Take 13 crystals that contain nitrogen. Their mean nearest-neighbour distance, maximum zone-centre phonon frequency without LO shift and minimum optical phonon frequency were worked out with rev-vdW-DF2 in VASP, and that is what the table shows. We didn't calculate the mean atomic mass. You can read it off the chemical formula.

```
crystal           mean nearest-neighbour distance (Å)  mean atomic mass (u)  max. phonon at Γ, no LO shift (cm⁻¹)  min. optical phonon at Γ (cm⁻¹)
B3PN2 (R32)                                     1.534                 15.24                                  1227                            26.25
B3SbN2 (P31m)                                   1.602                 30.37                                  1106                           254.61
Al2B2AsN3 (Pmm2)                                1.641                 24.07                                  1429                          -271.56
Al2B2SbN3 (Pmm2)                                1.660                 29.92                                  1396                          -450.38
ScBN2 (P-3m1)                                   1.844                 20.95                                   901                           -65.88
MgGeN2 (P3m1)                                   1.886                 31.24                                   798                           156.41
CoN2 (CdI2 type)                                1.886                 28.98                                   530                          -253.23
GaBAsN (P-6m2)                                  1.905                 42.37                                   908                            29.48
MgSnN2 (P3m1)                                   2.058                 42.76                                   642                           126.71
Ge2IN (Pmn2_1)                                  2.209                 71.54                                   607                           -37.91
TaN (NiAs type)                                 2.211                 97.48                                   666                           120.42
SnPbNF (Pmm2)                                   2.275                 89.73                                   467                            52.48
ZrN (NiAs type)                                 2.291                 52.62                                   630                           178.18
```

On the whole, the larger the mean nearest-neighbour distance, the lower the maximum zone-centre phonon frequency without LO shift, as a rule rather than without fail. Compare TaN with CoN2. The mean nearest-neighbour distance is larger for TaN (2.211 Å against 1.886 Å), but the maximum zone-centre phonon frequency without LO shift of TaN is higher (666 cm⁻¹ against 530 cm⁻¹). Another exception shows up when you put Al2B2AsN3 next to B3PN2. The mean nearest-neighbour distance of Al2B2AsN3 is larger, 1.641 Å to 1.534 Å, while its maximum zone-centre phonon frequency without LO shift is higher, 1429 cm⁻¹ to 1227 cm⁻¹. If you split the table, the 6 crystals that contain boron come to a mean maximum zone-centre phonon frequency without LO shift of 1161 cm⁻¹, and the rest to 620 cm⁻¹. Of all the crystals here, the maximum zone-centre phonon frequency without LO shift is highest for Al2B2AsN3 (1429 cm⁻¹) and lowest for SnPbNF (467 cm⁻¹). If you see a minus sign in front of a phonon frequency here, read it as an imaginary frequency. That means the structure, as it stands, is not stable. These calculations don't tell us whether all of these crystals can actually be made, and some of them exist only on paper.